The electron affinity, band gap and ionisation energy of sheets that contain selenium

We calculated the electron affinity, band gap and ionisation energy of 8 sheets that contain selenium with r2SCAN+rVV10 in the unnamed plane-wave code. The table reports the results.

```
crystal              form  electron affinity (eV)  band gap (eV)  ionisation energy (eV)
PbSeO3           2 layers                    2.29          3.757                    6.05
WMoSe4       single layer                    3.86          1.606                    5.47
Hf3SnSe2S6   single layer                    6.26          0.315                    6.57
Hf4PtTeSeS8  single layer                    4.97          0.342                    5.31
ZrSeS        single layer                    5.31          0.905                    6.21
InSe         single layer                    4.21          2.063                    6.27
In2Se3           2 layers                    4.45          1.235                    5.69
Ga3SeS2          2 layers                    3.65          2.306                    5.96
```

The band gap ranges from 0.315 eV for Hf3SnSe2S6 to 3.757 eV for PbSeO3. On the whole, the crystals with the larger band gap are those with the smaller electron affinity. Compare ZrSeS with Hf4PtTeSeS8. The band gap is 0.905 eV for ZrSeS and 0.342 eV for Hf4PtTeSeS8. The electron affinity, however, is 5.31 eV for ZrSeS and 4.97 eV for Hf4PtTeSeS8, so it is larger for ZrSeS. The 4 crystals that contain sulfur have a mean band gap of 0.967 eV. The others average 2.165 eV.